## Crystals that contain tungsten: effective hole mass and effective electron mass

The table below lists the effective hole mass and effective electron mass of 7 crystals that contain tungsten, calculated with LDA in GPAW. Structure relaxation had been done in advance, with PBEsol. The mean atomic mass in the table was taken from the formula, not calculated.

```
crystal   structure  hole mass (mₑ)  mean atomic mass (u)  electron mass (mₑ)
MgWO4      I4_1/amd             3.1                  45.4                 1.6
WO3          P2_1/c             2.0                  58.0                 0.4
WMoS6          P2_1             1.0                  59.0                 0.7
WMoPb2O8        I-4             1.4                  68.5                 1.1
WS3            Cmce             0.4                  70.0                 0.4
WSe3         P2_1/c             0.6                 105.2                 0.3
WSe3         P4/ncc             0.6                 105.2                 0.3
```

Crystals with a higher mean atomic mass mostly had a smaller effective electron mass, though not in every case. Comparing WMoPb2O8 with WO3 gave an exception. WMoPb2O8 had a higher mean atomic mass, 68.5 u against 58.0 u, and still an effective electron mass that was larger, 1.1 mₑ against 0.4 mₑ.